**Calculated maximum atomic spin moment, band gap on the k-point mesh and formation energy for crystals that contain sodium**

Calculations with PBE+U in VASP were carried out for 7 crystals that contain sodium, and the resulting maximum atomic spin moment, band gap on the k-point mesh and formation energy are collected in the table. A gap below 0.1 eV counts as zero. Calculations of this type do not establish that the crystals can be made, and a number of them exist only on paper.

```
crystal      structure  max. spin moment of an atom (μB)  gap on the k-point mesh (eV)  formation energy (eV/atom)
Na2Tl2Fe2O7      P-3m1                              3.22                           0.0                      -1.166
Na4Fe3NiO8        R-3m                              4.24                           0.0                      -1.692
KNaMn4O8          Pmmn                              3.88                           0.5                      -1.983
Na3LiMn2O6       P-31m                              3.16                           1.8                      -1.958
Na2LiCrF7         Ima2                              2.02                           0.9                      -2.916
NaYV2O6         Pmn2_1                              0.98                           1.1                      -2.823
Na3V4HgO8         C2/m                              1.87                           0.7                      -2.095
```

The highest formation energy in the table is found for Na2Tl2Fe2O7 (-1.166 eV/atom), and the lowest formation energy for Na2LiCrF7 (-2.916 eV/atom). On the whole, maximum atomic spin moment increases along with formation energy: where the formation energy is higher, the maximum atomic spin moment is usually larger too. An exception is found for Na2Tl2Fe2O7 and Na4Fe3NiO8: Na2Tl2Fe2O7 has the higher formation energy of the two (-1.166 eV/atom against -1.692 eV/atom), yet its maximum atomic spin moment is smaller (3.22 μB against 4.24 μB).